**Minimum direct gap and formation energy in a set of crystals that contain lithium**

The table below gives the minimum direct gap and formation energy of 12 crystals that contain lithium, calculated with PBEsol in ABINIT. Unlike the other columns, the mean atomic mass is taken from the formula rather than from the calculations.

| crystal | structure | mean atomic mass (u) | minimum direct gap (eV) | formation energy (eV/atom) |
|---|---|---|---|---|
| Li2WPbO6 | P4/m | 50 | 0.206 | -1.6448 |
| Na2Li2SeO | R-3m | 26 | 1.253 | -1.0596 |
| LiRePb2O6 | Fm-3m | 70 | 1.518 | -1.5547 |
| Li2HgI4 | I-4 | 103 | 2.046 | -1.0022 |
| Li3AgH8N4 | I-4 | 12 | 2.085 | -0.4214 |
| Li2ScInO4 | P-3m1 | 30 | 2.392 | -2.2790 |
| LiNbO3 | R-3c | 30 | 2.655 | -2.6096 |
| NaLiTa2O6 | Amm2 | 49 | 2.952 | -2.6952 |
| LiNO3 | R-3c | 14 | 3.385 | -1.0641 |
| Li3VO4 | Pmn2_1 | 17 | 4.151 | -2.4189 |
| NaLiTaNbO6 | R3 | 40 | 4.240 | -2.6442 |
| LiTaO3 | R-3 | 47 | 4.487 | -2.7417 |

At 4.487 eV, the minimum direct gap of LiTaO3 exceeds that of every other entry, and at 0.206 eV, the minimum direct gap of Li2WPbO6 is below all the rest. There is a general tendency for the formation energy to be lower where the minimum direct gap is larger, although the pattern is not strict. Li3AgH8N4 and Li2WPbO6 illustrate an exception: the minimum direct gap of Li3AgH8N4 (2.085 eV) is larger than that of Li2WPbO6 (0.206 eV), but the formation energy of Li3AgH8N4 (-0.4214 eV/atom) is higher than that of Li2WPbO6 (-1.6448 eV/atom). A mean minimum direct gap of 3.893 eV is found for the 3 crystals that contain tantalum, and one of 2.188 eV for those that do not.